## Volume per atom, Young's modulus and Debye temperature across crystals of space group P2/c

Calculations with PET-OMAD-S in UPET gave the volume per atom, Young's modulus and Debye temperature listed here. The table holds 9 crystals of space group P2/c.

| crystal | volume per atom (Å³) | Young's modulus (GPa) | elastic Debye temperature (K) |
|---|---|---|---|
| YTaSe4 | 24.2 | 62 | 214.2 |
| ScTaO4 | 11.5 | 188 | 472.0 |
| ZnWO4 | 10.9 | 135 | 378.8 |
| MgWS4 | 20.0 | 52 | 249.8 |
| ZnWS4 | 20.8 | 32 | 190.4 |
| YTaS4 | 21.1 | 80 | 290.1 |
| NbGaO4 | 10.6 | 196 | 536.4 |
| YTaO4 | 12.1 | 184 | 441.4 |
| CsKPtC2 | 25.7 | 46 | 211.5 |

Crystals with a larger volume per atom mostly have a lower Debye temperature. Compare YTaSe4 with ZnWS4. YTaSe4 has the larger volume per atom: 24.2 Å³ against 20.8 Å³. Its Debye temperature is higher, though: 214.2 K against 190.4 K. Consider the 4 crystals that contain oxygen. On average their volume per atom is 11.3 Å³. The remaining crystals average 22.4 Å³. Going down a group gives this series: YTaO4 12.1 Å³, YTaS4 21.1 Å³, YTaSe4 24.2 Å³. Each step increases the volume per atom.